## Results: mean nearest-neighbour distance, formation energy and density for crystals that contain indium

For 11 crystals that contain indium I calculated the mean nearest-neighbour distance, formation energy and density with r2SCAN, using VASP. The results are in the table. Unlike the other columns, the mean atomic mass follows directly from the formula.

```
crystal             mean nearest-neighbour distance (Å)  formation energy (eV/atom)  density (g/cm³)  mean atomic mass (u)
InCu3Au3Sn5 (P3m1)                                2.669                       −0.08             10.0                   124
In6Au2Sn (P-3m1)                                  2.867                       −0.19              8.6                   134
Li2In5Ag (I4/mmm)                                 3.110                       −0.19              6.8                    87
Ga3InHg2Se8 (C2)                                  2.472                       −0.59              5.9                    97
GaIn7Sb8 (P-4m2)                                  2.811                       −0.23              5.6                   115
In2CdTe4 (Ama2)                                   2.801                       −0.49              5.5                   122
GaIn4Sb4P (Cm)                                    2.660                       −0.25              5.5                   105
AlIn5Sb4As2 (Pm)                                  2.676                       −0.28              5.4                   103
AlGa4InSb6 (P3m1)                                 2.678                       −0.21              5.3                    96
In3As2P (C222_1)                                  2.591                       −0.38              5.3                    88
GaInS3 (P6_3/mmc)                                 2.457                       −0.65              4.4                    56
```

Of all entries, Li2In5Ag comes out with the largest mean nearest-neighbour distance (3.110 Å). The smallest mean nearest-neighbour distance is that of GaInS3, at 2.457 Å. Sorting by mean nearest-neighbour distance roughly sorts by formation energy too, since larger mean nearest-neighbour distances tend to come with higher formation energies.

GaIn7Sb8 and InCu3Au3Sn5 go against this. GaIn7Sb8 has the larger mean nearest-neighbour distance of the two, 2.811 Å compared with 2.669 Å, but its formation energy, −0.23 eV/atom, is lower than the −0.08 eV/atom of InCu3Au3Sn5. I see the same break in the pattern for In2CdTe4 compared with GaIn4Sb4P. In2CdTe4 has a larger mean nearest-neighbour distance, 2.801 Å to 2.660 Å, while its formation energy (−0.49 eV/atom) is lower than that of GaIn4Sb4P (−0.25 eV/atom). Similar mean nearest-neighbour distance does not mean similar formation energy here: GaIn7Sb8 (2.811 Å, −0.23 eV/atom) and In2CdTe4 (2.801 Å, −0.49 eV/atom).